## Crystals that contain titanium compared by transverse speed of sound, elastic constant C11 and volume per atom

We calculated the transverse speed of sound, elastic constant C11 and volume per atom of 12 crystals that contain titanium. The method was r2SCAN, and the runs were done in the unnamed code.

| crystal | structure | transverse speed of sound (km/s) | C11 (GPa) | volume per atom (Å³) |
|---|---|---|---|---|
| ScTiN2 | P4/mmm | 6.270 | 497.8 | 10.3 |
| ZrHfTi2N4 | I-4m2 | 4.606 | 574.9 | 10.8 |
| Hf2TiC2N | P3m1 | 4.289 | 519.5 | 11.5 |
| TiMoN | I4_1md | 3.734 | 437.2 | 12.0 |
| BaCaTi2O6 | Fm-3m | 4.844 | 339.3 | 12.1 |
| TiAl2Mo3C2 | P3m1 | 4.440 | 342.7 | 13.3 |
| Ti3Al2WC2 | P3m1 | 4.580 | 340.9 | 13.6 |
| TiNbB | P3m1 | 3.469 | 310.7 | 14.5 |
| Ti6AlNi | Pm-3 | 2.630 | 204.1 | 15.7 |
| TiTaAlRh | P4mm | 3.015 | 342.1 | 15.8 |
| TiTaAl2 | P4/mmm | 3.312 | 297.7 | 16.3 |
| TiAs | rock salt | 3.518 | 291.9 | 17.3 |

The elastic constant C11 and the volume per atom tend to go opposite ways. A higher elastic constant C11 usually comes with a smaller volume per atom. There can be exceptions. Compare TiTaAlRh with BaCaTi2O6. The elastic constant C11 is 342.1 GPa for TiTaAlRh and 339.3 GPa for BaCaTi2O6. The volume per atom is 15.8 Å³ for TiTaAlRh and 12.1 Å³ for BaCaTi2O6. So here the trend breaks, since the volume per atom of TiTaAlRh is larger. The same thing happens with TiTaAl2 and Ti6AlNi. TiTaAl2 has an elastic constant C11 of 297.7 GPa, and Ti6AlNi has 204.1 GPa. That gives TiTaAl2 the higher elastic constant C11. But in volume per atom it is 16.3 Å³ against 15.7 Å³, so TiTaAl2's volume per atom is larger. Group the crystals. The 4 that contain nitrogen have a mean elastic constant C11 of 507.4 GPa. The remaining ones have a mean of 308.7 GPa.